Below, the density of states near the Fermi level and defect formation energy of 9 nitrogen interstitials are shown. These values were obtained from r2SCAN calculations in GPAW 26.7.0.

```
crystal   crystal structure                            defect  DOS within 0.4 eV of the Fermi level (states/eV per atom)  defect formation energy (eV)
ZrB2                 P6/mmm  N interstitial, cell of 25 atoms                                                        0.2                          3.58
MoB2                   R-3m  N interstitial, cell of 25 atoms                                                        0.2                          3.15
WMo3N4                P-6m2  N interstitial, cell of 33 atoms                                                        0.4                          2.75
Ti2N               P4_2/mnm  N interstitial, cell of 25 atoms                                                        0.4                          2.66
HfTiN2               P4/mmm  N interstitial, cell of 33 atoms                                                        0.4                          2.53
Ti3TaSi4               Pmmm  N interstitial, cell of 33 atoms                                                        0.5                          0.56
SrIr2           cubic Laves  N interstitial, cell of 25 atoms                                                        0.7                          0.05
TaVN                 P4/nmm  N interstitial, cell of 25 atoms                                                        0.4                         −0.86
Ta5Si3             P6_3/mcm  N interstitial, cell of 33 atoms                                                        0.4                         −3.51
```

At the top of the range in defect formation energy stands the N interstitial in ZrB2, with 3.58 eV. At the bottom stands the N interstitial in Ta5Si3, with −3.51 eV. Crystals with a higher defect formation energy mostly have a lower density of states near the Fermi level. This is a tendency, not a strict rule. Against this tendency, the density of states near the Fermi level of the N interstitial in Ti3TaSi4 (0.5 states/eV per atom) is higher than that of the N interstitial in Ta5Si3 (0.4 states/eV per atom), although the N interstitial in Ti3TaSi4 has a higher defect formation energy (0.56 eV against −3.51 eV).

All defects are taken as neutral, and their energies refer to atoms exchanged with the pure elements.